This table covers 12 crystals that contain calcium. For each crystal it gives effective electron mass, band gap and mean nearest-neighbour distance, as calculated with SCAN in VASP.

| crystal | structure | electron mass (mₑ) | band gap (eV) | mean nearest-neighbour distance (Å) |
|---|---|---|---|---|
| CaSeO4 | I4_1/a | 0.55 | 4.106 | 1.79 |
| Ca4TeS3 | Pm-3m | 0.40 | 2.486 | 2.94 |
| SrCaZr2O6 | Fm-3m | 0.52 | 3.877 | 2.23 |
| Ca3SeS2 | P-6m2 | 0.61 | 2.322 | 2.88 |
| CaHfPb2O6 | P4mm | 0.28 | 1.280 | 2.14 |
| CaNbAsO6 | P312 | 0.69 | 2.682 | 1.92 |
| Ca3SbCl3 | Pm-3m | 0.46 | 2.150 | 2.97 |
| CaTe | rock salt | 0.36 | 1.949 | 3.19 |
| CaSe | rock salt | 0.40 | 2.522 | 2.97 |
| SrCaHf2O6 | Fm-3m | 0.49 | 4.262 | 2.21 |
| CaZrPb2O6 | P4mm | 0.29 | 1.238 | 2.15 |
| CaZr2PbO6 | P4/mmm | 0.70 | 3.165 | 2.23 |

At 0.70 mₑ, CaZr2PbO6 has the largest effective electron mass in the table. At the other end stands CaHfPb2O6, with 0.28 mₑ. The band gap and the effective electron mass tend to rise together in this table. Compare SrCaHf2O6 with CaNbAsO6. The band gap of SrCaHf2O6 is larger: 4.262 eV against 2.682 eV. The effective electron mass of SrCaHf2O6 is smaller: 0.49 mₑ against 0.69 mₑ.